This table holds calculated values of the work function and density of states near the Fermi level for 7 films that contain ruthenium. The calculations were done in GPAW 26.7.0 at the PW91 level. We take the crystal structures as relaxed earlier with PBEsol.

```
crystal	crystal structure	film	work function (eV)	DOS within 0.2 eV of the Fermi level (states/eV per atom)
CoIrRu(0001)	–	13 Å, Co at the surface	4.86	1.27
RuPb2(100)	rutile	6.7 Å	4.01	0.57
AgIrRu(0001)	–	13 Å, Ag at the surface	4.89	0.76
Al2RhRu(110)	P4/mmm	4.2 Å	4.77	0.97
FeIrRu(0001)	–	13 Å, Fe at the surface	4.63	1.21
TiRuO4(110)	I4_1md	6.9 Å	6.49	0.76
IrRu2(0001)	CdI2 type	19.7 Å	5.21	1.12
```

If we compare the work function with the density of states near the Fermi level, no consistent pattern appears for these crystals. The 4 crystals that contain iridium have a mean density of states near the Fermi level of 1.09 states/eV per atom, while the others have a mean of 0.77 states/eV per atom.